This table collects minimum direct gap, density and mean nearest-neighbour distance for 9 crystals that contain zirconium, each calculated with LDA in SIESTA 5.4.2.

```
crystal	minimum direct gap (eV)	density (g/cm³)	mean nearest-neighbour distance (Å)
ZrC (zinc blende)	0.521	5.4	2.173
ZrTiO4 (R-3m)	1.863	5.8	2.071
ZrSiGe2O8 (Cmm2)	2.024	5.6	1.846
ZrSnO4 (P-3m1)	2.096	5.8	2.103
PbZrO3 (cubic perovskite)	2.352	8.3	2.228
ZrHf2Pb3O9 (P4/mmm)	2.376	9.8	2.213
PbZrO3 (P4mm)	2.501	8.1	2.134
ZrHfPb2O6 (R3m)	2.837	9.3	2.110
BaZr2PbO6 (P4/mmm)	3.426	7.3	2.237
```

BaZr2PbO6 and ZrC mark the two ends of the range in minimum direct gap, with 3.426 eV and 0.521 eV. Crystals with a larger minimum direct gap mostly have a higher density as well.

BaZr2PbO6 and ZrHf2Pb3O9 go against this: BaZr2PbO6 has the larger minimum direct gap of the two (3.426 eV against 2.376 eV), yet its density is lower, 7.3 g/cm³ against 9.8 g/cm³. Split by whether they contain lead, the crystals differ in mean minimum direct gap: 2.698 eV for those 5, 1.626 eV for the others.

Calculations of this kind do not show whether all of these crystals can be made, and some exist only on paper.